This table gives calculated values of the maximum atomic spin moment and formation energy for 9 crystals of four elements. The calculations used PBE+U as implemented in VASP 6.6.1.

```
crystal              max. spin moment of an atom (μB)  formation energy (eV/atom)
BaGdAuSe3 (Cmcm)                                 6.87                       −1.75
Ca3MnSi2O8 (C2/c)                                4.63                       −3.23
LiCrCO4 (Pnma)                                   2.99                       −2.18
MnTl6Ge2F18 (P-3m1)                              2.97                       −2.47
CrPb4Bi3O13 (R3m)                                2.90                       −1.54
KNa2Co2O4 (Fdd2)                                 2.89                       −1.49
GaCoAgF6 (P321)                                  2.81                       −2.32
YCr3CuO8 (P3m1)                                  2.66                       −2.24
Sr2Tl2NiO6 (I4/mmm)                              1.62                       −1.77
```

The highest formation energy in the table belongs to KNa2Co2O4 (−1.49 eV/atom), the lowest to Ca3MnSi2O8 (−3.23 eV/atom). In this table, the maximum atomic spin moment and the formation energy show no clear relation to each other.